### Comparison of crystals that contain manganese by calculated mean nearest-neighbour distance, density and degree of spin polarisation near the Fermi level

For 9 crystals that contain manganese, the mean nearest-neighbour distance, density and degree of spin polarisation near the Fermi level were calculated with PBEsol using GPAW, and the results are given in the table. The mean atomic mass is not a result of the calculations but follows directly from the chemical formula.

```
crystal	structure	mean atomic mass (u)	mean nearest-neighbour distance (Å)	density (g/cm³)	degree of spin polarisation (%)
Mn2Au5	C2/m	156.4	2.787	15.846	13.4
MnPtSb	half-Heusler	123.9	2.659	10.664	86.3
MnCoRu2Ge2	P3m1	76.9	2.493	9.997	73.0
MnCo5Ni2	I4/mmm	58.4	2.459	9.155	19.6
Mn3Ga	Pm-3n	58.6	2.306	8.659	32.0
MnCu3	Pmmm	61.4	2.539	8.543	47.8
Mn3Zn2Ag	Cmmm	67.2	2.645	8.115	58.1
BaNbMnAs2	I-4m2	87.0	2.708	6.648	25.4
Mn4Al5Co	P4/mmm	41.4	2.536	5.490	26.8
```

For the crystals considered here, degree of spin polarisation near the Fermi level and mean nearest-neighbour distance vary largely independently of each other.